Computed formation energy, density and mean nearest-neighbour distance, crystals that contain tungsten

The table below lists the formation energy, density and mean nearest-neighbour distance of 6 crystals that contain tungsten, which I calculated with r2SCAN in VASP.

| crystal | formation energy (eV/atom) | density (g/cm³) | mean nearest-neighbour distance (Å) |
|---|---|---|---|
| WTeO6 (P4mm) | −1.597 | 6.3 | 1.86 |
| Ti3VWSi3 (P6_322) | −0.712 | 6.5 | 2.54 |
| TaWMo2P4 (Amm2) | −0.696 | 9.6 | 2.46 |
| Ti2TaAl2W3 (C2) | −0.146 | 11.5 | 2.57 |
| CuIrW2 (Pmm2) | 0.030 | 17.9 | 2.70 |
| WP (P6_3/mmc) | 0.265 | 10.1 | 2.35 |

As a rule in this table, a higher density goes together with a higher formation energy. One pair that does not fit is Ti2TaAl2W3 (density 11.5 g/cm³, formation energy −0.146 eV/atom) and WP (density 10.1 g/cm³, formation energy 0.265 eV/atom). The density of Ti2TaAl2W3 is higher, and still its formation energy is lower. The formation energy ranges from −1.597 eV/atom for WTeO6 to 0.265 eV/atom for WP.